# Formation energy and density of states near the Fermi level computed for crystals that contain aluminium

For 11 crystals that contain aluminium, formation energy and density of states near the Fermi level were computed at the r2SCAN level with GPAW, as listed below. The mean atomic mass is derived from the composition alone, not from the calculations.

```
crystal     structure  formation energy (eV/atom)  mean atomic mass (u)  DOS within 0.2 eV of the Fermi level (states/eV per atom)
Al4PN3           P3m1                      −1.126                 22.62                                                        0.0
TiAl           P4/nmm                      −0.193                 37.42                                                        0.9
Cr2Al          I4/mmm                       0.043                 43.66                                                        0.8
Ti3Al2Ga         C2/m                      −0.477                 44.55                                                        0.7
Al3CuAg          P3m1                      −0.052                 50.47                                                        0.2
Al6CoPt         P-6m2                      −0.439                 51.99                                                        0.3
Al2NiRh        P4/mmm                      −0.886                 53.89                                                        0.4
Al5Cu4Au           Cm                      −0.245                 58.61                                                        0.2
AlCu8          I4/mmm                      −0.084                 59.48                                                        0.3
ScAl2InAs4     I4/mmm                      −0.463                 64.18                                                        0.3
AlCu2Ag2         Immm                       0.039                 73.96                                                        0.3
```

Formation energy and density of states near the Fermi level look unrelated across these entries. Of all entries, TiAl reaches the highest density of states near the Fermi level (0.9 states/eV per atom), while Al4PN3 has the lowest (0.0 states/eV per atom).